### Substitution energy, change in volume per atom and distance to the site's neighbours of antimony-doped crystals

Using SevenNet-0 in SevenNet, we calculated the substitution energy, change in volume per atom and distance to the site's neighbours of 9 antimony-doped crystals, and the results are listed below.

```
crystal    crystal structure                      defect  substitution energy (eV)  change in volume (%)  mean distance to neighbours (Å)
RuO2                P4_2/mnm  Sb-doped, cell of 24 atoms                      -1.0                  2.16                            2.039
CaCu2O3                 Pmmn  Sb-doped, cell of 48 atoms                      -0.9                  2.38                            2.069
SiSn                    P3m1  Sb-doped, cell of 24 atoms                       0.0                 -0.10                            2.606
ZnHgTeSe                P3m1  Sb-doped, cell of 36 atoms                       0.4                 -0.22                            2.705
Si5C                   P-6m2  Sb-doped, cell of 36 atoms                       0.7                  1.93                            2.569
FeCu2SnS4               Fmm2  Sb-doped, cell of 32 atoms                       0.7                  0.31                            2.588
FeCu2GeS4              I-42m  Sb-doped, cell of 32 atoms                       0.7                  1.87                            2.552
SiC                   P6_3mc  Sb-doped, cell of 48 atoms                       3.5                  2.35                            2.069
ZrN                rock salt  Sb-doped, cell of 32 atoms                       6.1                  1.79                            2.503
```

For these crystals, substitution energy and change in volume per atom do not follow each other in any clear way.